This table holds band gap, electron affinity and ionisation energy of 9 films that contain gallium. None of it is measured. I calculated everything with PBE in VASP. I relaxed all crystal structures with PBEsol before these calculations.

| crystal | crystal structure | film | band gap (eV) | electron affinity (eV) | ionisation energy (eV) |
|---|---|---|---|---|---|
| Al2GaAs3(100) | I-4m2 | 6.0 Å | 0.250 | 5.0 | 5.22 |
| Al2Ga3P4N(11-20) | R3m | 5.6 Å | 0.567 | 4.8 | 5.39 |
| GaP(110) | – | 10 Å, P at the surface | 0.944 | 4.4 | 5.31 |
| GaN(110) | zinc blende | 6.4 Å | 1.652 | 4.1 | 5.79 |
| Al2GaInO6(10-10) | P-3m1 | 11.0 Å | 1.673 | 4.2 | 5.88 |
| GaAs(10-10) | wurtzite | 3.5 Å | 1.709 | 3.5 | 5.23 |
| AgGaS2(110) | I-42d | 8.0 Å | 1.722 | 4.2 | 5.95 |
| Ga2O3(100) | C2/m | 11.9 Å | 2.241 | 4.8 | 7.02 |
| LaGaO3(100) | Pnma | 8.3 Å | 2.690 | 3.3 | 5.98 |

- The band gap ranges from 0.250 eV for Al2GaAs3(100) to 2.690 eV for LaGaO3(100).
- Crystals with a higher ionisation energy mostly have a larger band gap too.
- One exception: Al2Ga3P4N(11-20) has a higher ionisation energy than GaAs(10-10), 5.39 eV against 5.23 eV, but its band gap is smaller, 0.567 eV against 1.709 eV.
- Al2GaAs3(100) and GaAs(10-10) have nearly the same ionisation energy, 5.22 eV and 5.23 eV, but clearly different band gaps: 0.250 eV and 1.709 eV.
- Mean band gap: 2.201 eV for the 3 crystals that contain oxygen, 1.141 eV for the rest.